### Minimum direct gap and density of elemental crystals

Calculations with vdW-DF-cx, run in SIESTA 5.4.2, supplied the minimum direct gap and density of the 6 elemental crystals collected in the table below.

| crystal | minimum direct gap (eV) | density (g/cm³) |
|---|---|---|
| Ge (P4_32_12) | 0.3 | 5.63 |
| C (diamond) | 5.6 | 3.49 |
| Si (P6_3/mmc) | 1.0 | 2.26 |
| Si (diamond) | 2.5 | 2.26 |
| N (Pa-3) | 7.0 | 1.11 |
| N (P4_2/mnm) | 6.7 | 1.10 |

Broadly speaking, a higher density goes hand in hand with a smaller minimum direct gap in this table. C and Si (P6_3/mmc) go against the tendency: C has the higher density of the two (3.49 g/cm³ against 2.26 g/cm³), while its minimum direct gap is larger (5.6 eV against 1.0 eV). The largest minimum direct gap in the table belongs to N (Pa-3), at 7.0 eV, while Ge sits at the other end with 0.3 eV.